For 10 crystals that contain gold, the formation energy, volume per atom and Fermi velocity were calculated with PBE+D3(BJ), using VASP. The results are given in the following table.

| crystal | structure | formation energy (eV/atom) | volume per atom (Å³) | mean Fermi velocity (×10⁵ m/s) |
|---|---|---|---|---|
| LiAlAgAu | F-43m | -0.268 | 15.453 | 12.2 |
| AuSe3 | P4/mmm | 0.076 | 21.504 | 11.2 |
| Li2AuGe | F-43m | -0.560 | 14.321 | 9.9 |
| LiAlAuPb | F-43m | -0.007 | 19.910 | 9.1 |
| AlAuSeO | R3m | -1.079 | 16.641 | 8.6 |
| AlAuPBr | R3m | -0.245 | 20.007 | 4.5 |
| GaAuSeS | Cm | -0.116 | 21.376 | 2.9 |
| GaAuO2 | P4mm | -0.397 | 13.224 | 2.2 |
| ScAuO2 | P4mm | -1.435 | 13.694 | 2.2 |
| AlAuO2 | P3m1 | -1.343 | 12.743 | 1.3 |

- The largest volume per atom in the table was found for AuSe3 (21.504 Å³), the smallest for AlAuO2 (12.743 Å³).
- A tendency was apparent for the formation energy to be higher in crystals whose volume per atom was larger.
- An exception to this tendency was AlAuSeO: its volume per atom was larger than that of GaAuO2 (16.641 Å³ against 13.224 Å³), yet its formation energy was lower (-1.079 eV/atom against -0.397 eV/atom).
- For the rest of the table the mean volume per atom was 18.762 Å³, whereas for the 4 crystals that contain oxygen it was 14.075 Å³.